### Density of states near the Fermi level, formation energy, density and volume per atom of crystals that contain lithium

The data set covers 6 crystals that contain lithium. For each of them it gives the density of states near the Fermi level, formation energy, density and volume per atom, calculated with SCAN using GPAW.

```
crystal	DOS within 0.2 eV of the Fermi level (states/eV per atom)	formation energy (eV/atom)	density (g/cm³)	volume per atom (Å³)
LiAg2 (P-3m1)	0.268	-0.12	7.56	16.29
LiMgSn (half-Heusler)	0.408	-0.12	3.84	21.60
LiTlGe (half-Heusler)	0.113	-0.16	7.22	21.76
LiAg2Ge (Heusler)	0.229	-0.17	7.75	15.81
LiInGe (half-Heusler)	0.031	-0.31	5.17	20.82
SrLi2Ga2 (I4/mmm)	0.295	-0.33	3.64	21.97
```

At the top end of the density range stands LiAg2Ge with 7.75 g/cm³. The bottom end is SrLi2Ga2 with 3.64 g/cm³. A larger volume per atom usually comes with a lower density in this table, with some exceptions.

For LiTlGe and LiMgSn the tendency is reversed: volume per atom 21.76 Å³ against 21.60 Å³, density 7.22 g/cm³ against 3.84 g/cm³, so LiTlGe has the larger volume per atom but the higher density. LiTlGe is the denser of the two even though its volume per atom is larger. The reason is that its atoms are heavier on average, with a mean atomic mass of 95 u against 50 u for LiMgSn. A mean density of 6.71 g/cm³ is found for the 3 crystals that contain germanium, and one of 5.01 g/cm³ for all others. For LiTlGe the volume per atom is 21.76 Å³, for SrLi2Ga2 it is 21.97 Å³, almost the same. The density differs clearly, with 7.22 g/cm³ for LiTlGe and 3.64 g/cm³ for SrLi2Ga2.